# Crystals that contain strontium: heat capacity at 300 K and Debye temperature

Using Quantum ESPRESSO with PBEsol, we computed the heat capacity at 300 K and Debye temperature of 8 crystals that contain strontium. The table summarizes the results.

| crystal | structure | isobaric heat capacity at 300 K (J/(K·mol of atoms)) | elastic Debye temperature (K) |
|---|---|---|---|
| SrCd3O4 | Pm-3m | 23.2 | 382.67 |
| BaSrNbAlO6 | F-43m | 19.9 | 609.65 |
| SrSe | rock salt | 24.7 | 267.16 |
| Ba3SrS4 | Pm-3m | 24.4 | 269.24 |
| Ba3SrCl8 | Pm-3m | 24.9 | 206.99 |
| SrSi2 | P4_332 | 22.8 | 353.95 |
| Sr3PbO | Pm-3m | 24.4 | 273.88 |
| SrPd2 | cubic Laves | 25.0 | 263.79 |

Of all entries, SrPd2 has the highest heat capacity at 300 K, at 25.0 J/(K·mol of atoms), and BaSrNbAlO6 the lowest, at 19.9 J/(K·mol of atoms). Broadly, a higher Debye temperature goes with a lower heat capacity at 300 K in this set. Compare SrCd3O4 and SrSi2: SrCd3O4 has the higher Debye temperature, 382.67 K against 353.95 K, yet its heat capacity at 300 K of 23.2 J/(K·mol of atoms) is higher than the 22.8 J/(K·mol of atoms) found for SrSi2. Mean heat capacity at 300 K: 22.5 J/(K·mol of atoms) for the 3 crystals that contain oxygen, 24.4 J/(K·mol of atoms) for the others.